# Results for crystals of space group P-43m: lattice parameter a, bulk modulus and density

The table gives lattice parameter a, bulk modulus and density of 6 crystals of space group P-43m. These are calculated values, obtained with RPBE in SIESTA.

```
crystal      a (Å)  bulk modulus (GPa)  density (g/cm³)
In4AsP3      6.092               52.93             4.61
In4Sb3As     6.617               36.14             5.16
In4AsN3      5.425               81.88             5.99
Hg4Te3Se     6.561               40.78             7.43
Hg4TeSe3     6.372               42.05             7.49
Zr4Co4Sb3As  6.092              134.14             7.64
```

In most cases, a higher bulk modulus goes with a smaller lattice parameter a. Zr4Co4Sb3As and In4AsN3 go against this. Zr4Co4Sb3As has the higher bulk modulus (134.14 GPa against 81.88 GPa), yet its lattice parameter a is larger: 6.092 Å against 5.425 Å. The bulk modulus of Zr4Co4Sb3As is the highest in the set (134.14 GPa). The bulk modulus of In4Sb3As is the lowest (36.14 GPa).